This section treats 6 crystals of space group Cmmm. The table gives their mean nearest-neighbour distance, band gap, minimum optical phonon frequency and density of states near the Fermi level, each computed with rev-vdW-DF2 in CP2K 2026.2.

| crystal | mean nearest-neighbour distance (Å) | band gap (eV) | min. optical phonon at Γ (cm⁻¹) | DOS within 0.2 eV of the Fermi level (states/eV per atom) |
|---|---|---|---|---|
| AlW | 2.6947 | 0.000 | 27.70 | 0.5 |
| TaAl | 2.8207 | 0.000 | 165.15 | 0.4 |
| NbAl | 2.8254 | 0.000 | 160.64 | 0.5 |
| TaW3 | 2.7397 | 0.000 | 92.90 | 0.4 |
| AlMo | 2.6980 | 0.000 | 66.66 | 0.6 |
| TaW | 2.7816 | 0.000 | 137.53 | 0.7 |

The minimum optical phonon frequency spans a range from 27.70 cm⁻¹ for AlW to 165.15 cm⁻¹ for TaAl. The mean nearest-neighbour distance and the minimum optical phonon frequency largely move together: where the mean nearest-neighbour distance is larger, the minimum optical phonon frequency is usually higher too. NbAl and TaAl depart from the trend. With a mean nearest-neighbour distance of 2.8254 Å, NbAl exceeds TaAl (2.8207 Å), yet the minimum optical phonon frequency of NbAl, 160.64 cm⁻¹, is lower than that of TaAl, 165.15 cm⁻¹. Averaged over the 3 crystals that contain tantalum, the minimum optical phonon frequency is 131.86 cm⁻¹. For the rest of the table it is 85.00 cm⁻¹.